Computed volume per atom and transverse speed of sound of crystals of space group Cm

For 12 crystals of space group Cm, the table gives the volume per atom and transverse speed of sound, as calculated with MACE-MPA-0+D3(BJ) in MACE.

| crystal | volume per atom (Å³) | transverse speed of sound (km/s) |
|---|---|---|
| Mg2Cd6Te3Se4S | 30.1 | 1.59 |
| AlGaIn8Sb10 | 33.4 | 1.83 |
| GaIn4Sb2As3 | 29.7 | 1.89 |
| La4C4SO3 | 19.0 | 1.94 |
| AlIn5P2N4 | 17.2 | 2.44 |
| Al3Ga2InAs5P | 23.2 | 2.78 |
| ZrHf5N6O3 | 11.8 | 2.82 |
| Mg4ZnCdO6 | 12.6 | 3.04 |
| TaNb3N4O4 | 13.9 | 3.06 |
| Y2SiGeO7 | 13.7 | 3.40 |
| Mg2ScGa3O8 | 11.1 | 3.58 |
| TaNb2P3 | 15.1 | 3.93 |

TaNb2P3 has the highest transverse speed of sound in the table, 3.93 km/s, and Mg2Cd6Te3Se4S the lowest, 1.59 km/s. Crystals with a higher transverse speed of sound mostly have a smaller volume per atom. Counterexample: TaNb2P3 and ZrHf5N6O3. Transverse speed of sound: 3.93 km/s and 2.82 km/s. Volume per atom: 15.1 Å³ and 11.8 Å³. So TaNb2P3 has the higher transverse speed of sound and yet the larger volume per atom.